The table below gives the calculated Fermi velocity and net spin moment per atom of 8 crystals of space group P-6m2, obtained with LDA in FLEUR. The geometries used here come from an earlier relaxation with PBE.

\begin{tabular}{lrr}
\hline
crystal & mean Fermi velocity (×10⁵ m/s) & net moment per atom (μB) \\
\hline
Fe2CoPd & 2.27 & 1.8 \\
MnFe2Co & 2.46 & 0.0 \\
TiPbN2 & 2.49 & 0.1 \\
CoNi2Pd & 2.61 & 0.8 \\
FeNi2Pt & 2.95 & 1.0 \\
Mn2TeS & 2.96 & 0.0 \\
RuBC & 3.42 & 0.0 \\
FeBC & 3.54 & 0.9 \\
\hline
\end{tabular}

Across these crystals, the net spin moment per atom shows no clear trend with the Fermi velocity. FeNi2Pt and Mn2TeS are close in Fermi velocity, 2.95 ×10⁵ m/s against 2.96 ×10⁵ m/s, but not in net spin moment per atom, 1.0 μB against 0.0 μB. The 4 crystals that contain iron have a mean net spin moment per atom of 0.9 μB, against 0.2 μB for the rest.